## Results for crystals that contain indium: volume per atom and maximum zone-centre phonon frequency without LO shift

This brief records the volume per atom and maximum zone-centre phonon frequency without LO shift calculated for 10 crystals that contain indium. All values came from MACE-MPA-0 calculations run in MACE.

\begin{tabular}{lrrr}
\hline
crystal & structure & volume per atom (Å³) & max. phonon at Γ, no LO shift (cm⁻¹) \\
\hline
ScAl3In2N6 & P3m1 & 13.018 & 782.3 \\
CrInO3 & R3c & 11.517 & 665.7 \\
YAlIn2N4 & Pmm2 & 12.514 & 573.9 \\
LiInNi2F8 & I422 & 11.371 & 490.4 \\
LiMn2InTe4 & I-42m & 33.145 & 331.4 \\
GaInS2 & R3m & 22.640 & 293.2 \\
AlIn5Ni3 & P3m1 & 19.458 & 199.0 \\
TbInAs & P-6m2 & 24.228 & 177.6 \\
InPbBiTe4 & I-4m2 & 36.199 & 143.4 \\
In3Cu & P4/mmm & 22.552 & 121.2 \\
\hline
\end{tabular}

- In general, the volume per atom was smaller where the maximum zone-centre phonon frequency without LO shift was higher.
- ScAl3In2N6 (maximum zone-centre phonon frequency without LO shift 782.3 cm⁻¹, volume per atom 13.018 Å³) and LiInNi2F8 (maximum zone-centre phonon frequency without LO shift 490.4 cm⁻¹, volume per atom 11.371 Å³) did not fit: the crystal with the higher maximum zone-centre phonon frequency without LO shift had the larger volume per atom.
- The volume per atom was largest for InPbBiTe4, with 36.199 Å³, and smallest for LiInNi2F8, with 11.371 Å³.